**Table of calculated mean nearest-neighbour distance and density of states near the Fermi level: crystals that contain tantalum**

We calculate the mean nearest-neighbour distance and density of states near the Fermi level of 11 crystals that contain tantalum with HSE06, using VASP, and collect the values in the table below.

| crystal | structure | mean nearest-neighbour distance (Å) | DOS within 0.2 eV of the Fermi level (states/eV per atom) |
|---|---|---|---|
| TiTa3C4 | Pm-3m | 2.208 | 0.2 |
| ZrTa3C4 | Pm-3m | 2.249 | 0.2 |
| TiTaMoC3 | P3m1 | 2.170 | 0.3 |
| TaC | zinc blende | 2.079 | 0.3 |
| TaNbC2 | P-6m2 | 2.223 | 0.3 |
| Ta3MoC4 | Pm-3m | 2.210 | 0.3 |
| TaCo2Ru | P4/mmm | 2.598 | 0.5 |
| TaGe | zinc blende | 2.518 | 0.5 |
| TaP | rock salt | 2.509 | 0.6 |
| TaSn | zinc blende | 2.718 | 0.6 |
| TaPt | CsCl type | 2.791 | 1.0 |

The table shows a tendency for the mean nearest-neighbour distance to increase along with the density of states near the Fermi level. Counter to this tendency, the mean nearest-neighbour distance of TiTaMoC3 (2.170 Å) is smaller than that of ZrTa3C4 (2.249 Å), even though the density of states near the Fermi level of TiTaMoC3 is higher (0.3 states/eV per atom vs 0.2 states/eV per atom).